### Computed band gap and formation energy of crystals of three elements

The table lists band gap and formation energy for 6 crystals of three elements, calculated at the PBE level with Quantum ESPRESSO 7.5. The column of mean atomic mass follows directly from each formula.

```
crystal   structure  mean atomic mass (u)  band gap (eV)  formation energy (eV/atom)
TiCo2Ag       P-6m2                  68.4           0.00                        0.20
Ga5Sb4P        Imm2                  86.7           0.00                       -0.19
PdPtCl8        Imm2                  58.5           0.00                       -0.32
B3SbAs2          Cm                  50.7           0.90                        0.17
K2AuSb         Cmcm                  99.2           0.98                       -0.52
Rb2SnBr6      Fm-3m                  85.5           1.28                       -1.31
```

Formation energy and band gap tend to move in opposite directions across the table. Counter to this, the band gap of B3SbAs2 (0.90 eV) is larger than that of PdPtCl8 (0.00 eV), although B3SbAs2 has the higher formation energy (0.17 eV/atom against -0.32 eV/atom).

With PBE, calculated band gaps usually come out smaller than measured.